For each of 11 point defects in crystals that contain hafnium, the table gives density of states near the Fermi level and change in volume per atom. Values are results of PBE+D3(BJ) calculations carried out with VASP.

```
crystal,crystal structure,defect,DOS within 0.4 eV of the Fermi level (states/eV per atom),change in volume (%)
ZrHfBr3Cl3,P31m,11.1% Se,0.17,0.598
HfPt2Te5Se,P3m1,"P-doped, cell of 36 atoms",0.31,-1.354
Hf4Te5Se3,P3m1,16.7% P,0.31,-2.006
ZrHfTi2Se8,P2/m,"P-doped, cell of 24 atoms",0.29,-1.629
HfTi4Se5S5,P3m1,20% As,0.33,-0.750
ZrHfNbS6,Cm,16.7% P,0.18,-0.395
HfTi4Se7S3,P3m1,16.7% P,0.33,-0.553
ZrHf2TaSe8,P2/m,"La-doped, cell of 24 atoms",0.35,3.851
ZrHfTiSe6,P3m1,16.7% Br,0.35,0.054
ZrHfTe3Se,P3m1,"Sb-doped, cell of 36 atoms",0.33,-0.573
Hf2TeSe3,P3m1,"I-doped, cell of 24 atoms",0.25,1.750
```

No clear dependence of the change in volume per atom on the density of states near the Fermi level can be read from the table.